**Crystals that contain bismuth compared by formation energy and density**

This table covers 17 crystals that contain bismuth. For each, it gives the formation energy and density, calculated with r2SCAN+D3(BJ) in the unnamed code.

```
crystal,structure,formation energy (eV/atom),density (g/cm³)
KTi2BiO6,C2/m,-2.60,4.5
LiBiO2,P-6m2,-1.45,6.7
BiTeF,P6_3mc,-1.21,7.3
NaBiS2,Cccm,-0.96,5.3
Y2Bi2PCl,P3m1,-0.87,6.3
Sr4Bi2PN,Amm2,-0.86,5.6
Li9Bi2Sb,Immm,-0.69,4.7
InBiS3,R3m,-0.65,5.8
Bi4I3Br,Cm,-0.55,6.8
K3Na3Bi2,P-6m2,-0.48,3.4
Bi2TeSe2,Cm,-0.37,7.4
Bi4Te2SeS3,Pm,-0.35,7.2
InBiTe3,R3m,-0.32,7.1
In2Bi2Sb2Te9,C2/m,-0.26,6.8
Zn6Bi3BrCl2,P31m,-0.20,5.6
K3Ag3Bi2,P-6m2,-0.01,5.9
Al4BiSb3,I4mm,-0.01,5.0
```

Bi2TeSe2 has the highest density, 7.4 g/cm³. K3Na3Bi2 has the lowest density, 3.4 g/cm³. We find no clear link between density and formation energy in these crystals. The mean density is 7.2 g/cm³ among the 5 crystals that contain tellurium and 5.5 g/cm³ among the remaining ones. LiBiO2 and In2Bi2Sb2Te9 have nearly the same density, 6.7 g/cm³ and 6.8 g/cm³. Their formation energies differ clearly: -1.45 eV/atom and -0.26 eV/atom.

The results do not establish that all these crystals can be prepared. A number of them are known only in theory.